### Crystals of space group P4mm: band gaps

We calculated the band gaps of 16 crystals of space group P4mm with G0W0@PBE, using VASP. The values are collected below. All calculations start from structures relaxed with PBEsol. Only the mean atomic mass is not a calculated value. It is derived from the formula.

| crystal | band gap (eV) | mean atomic mass (u) |
|---|---|---|
| KNbO3 | 2.84 | 36 |
| YScAl2N4 | 1.19 | 30 |
| Ba2TiPbO6 | 1.99 | 63 |
| PbTiO3 | 3.53 | 61 |
| SrZrTiPbO6 | 3.45 | 53 |
| SrZrO3 | 5.10 | 45 |
| KInBrCl | 3.99 | 67 |
| Ba2ZrTiO6 | 4.02 | 51 |
| BaTi2PbO6 | 3.34 | 54 |
| SrTi2GeO6 | 2.97 | 35 |
| ZrHfPb2O6 | 2.71 | 78 |
| ZrTiSn2O6 | 2.18 | 47 |
| MoTeO6 | 1.68 | 40 |
| SrHfS3 | 1.51 | 72 |
| ScAl2InN4 | 1.87 | 34 |
| CaTiO3 | 3.99 | 27 |

No clear trend connects the mean atomic mass with the band gap here. Crystals that contain oxygen (12 of them) average 3.15 eV in band gap, compared with 2.14 eV for the remaining entries. The band gap is largest for SrZrO3 and smallest for YScAl2N4, with values of 5.10 eV and 1.19 eV.